Below are 9 crystals of space group P1. Their band gap and mean nearest-neighbour distance come from calculations with r2SCAN in the unnamed code. The mean atomic mass is not a calculated result. It follows from the formula.

| crystal | band gap (eV) | mean atomic mass (u) | mean nearest-neighbour distance (Å) |
|---|---|---|---|
| Li2CuWMoO8 | 0.988 | 37.3 | 1.86 |
| Al2GaInSbN3 | 0.000 | 50.3 | 2.01 |
| Pb2BiSb3S6O6 | 0.840 | 70.9 | 2.22 |
| AlIn5SbAs3N2 | 0.000 | 81.3 | 2.29 |
| ScAlGa4In2S12 | 1.343 | 48.3 | 2.37 |
| Al3Ga2InAs6 | 1.527 | 65.4 | 2.47 |
| HfTi3Se8 | 0.174 | 79.5 | 2.55 |
| Nb2PtIrW2Mo2 | 0.000 | 141.6 | 2.57 |
| Cs4GeSnI7Cl5 | 0.847 | 99.4 | 2.84 |

Crystals with a larger mean nearest-neighbour distance mostly have a higher mean atomic mass as well. This is a trend, not a strict rule. An exception is ScAlGa4In2S12. Its mean nearest-neighbour distance is larger than that of Pb2BiSb3S6O6, at 2.37 Å against 2.22 Å. Its mean atomic mass is lower, though, at 48.3 u against 70.9 u. The mean nearest-neighbour distance of HfTi3Se8 (2.55 Å) is close to that of Nb2PtIrW2Mo2 (2.57 Å). The mean atomic mass is not close, though. It is 79.5 u for HfTi3Se8 and 141.6 u for Nb2PtIrW2Mo2. In the table, the mean nearest-neighbour distance ranges from 1.86 Å for Li2CuWMoO8 to 2.84 Å for Cs4GeSnI7Cl5. So Cs4GeSnI7Cl5 has the largest mean nearest-neighbour distance and Li2CuWMoO8 the smallest mean nearest-neighbour distance.